Silver-doped crystals that contain oxygen: maximum atomic spin moment and substitution energy

The table below lists the maximum atomic spin moment and substitution energy of 12 silver-doped crystals that contain oxygen. All values were calculated with PBEsol in the unnamed code.

| crystal | crystal structure | defect | max. spin moment of an atom (μB) | substitution energy (eV) |
|---|---|---|---|---|
| TiSi2O6 | C2 | Ag-doped, cell of 36 atoms | 0.14 | 12.5 |
| HfPbO3 | R3c | Ag-doped, cell of 30 atoms | 0.16 | 3.3 |
| Ge2SnO6 | C2 | Ag-doped, cell of 36 atoms | 0.21 | 7.3 |
| MgZnO2 | Pmc2_1 | Ag-doped, cell of 32 atoms | 0.30 | 6.4 |
| Mg2GeO4 | spinel | Ag-doped, cell of 56 atoms | 0.42 | 6.7 |
| MgTi2O5 | Cmcm | Ag-doped, cell of 48 atoms | 0.43 | 6.8 |
| CaSO4 | Cmcm | Ag-doped, cell of 48 atoms | 0.43 | 8.6 |
| MgMoO4 | C2/m | Ag-doped, cell of 24 atoms | 0.44 | 6.6 |
| Al2O3 | R-3c | Ag-doped, cell of 70 atoms | 0.75 | 9.5 |
| HfTiO4 | F-43m | Ag-doped, cell of 24 atoms | 0.79 | 13.6 |
| VO2 | P4_2/mnm | Ag-doped, cell of 24 atoms | 0.89 | 5.8 |
| Al2NiO4 | spinel | Ag-doped, cell of 28 atoms | 1.67 | 1.4 |

Of all crystals in the table, Ag-doped Al2NiO4 has the largest maximum atomic spin moment, 1.67 μB, while Ag-doped TiSi2O6 has the smallest maximum atomic spin moment, 0.14 μB. A clear link between substitution energy and maximum atomic spin moment is not apparent in this set of crystals. All defects considered here are neutral. Their energies refer to atoms exchanged with the pure elements.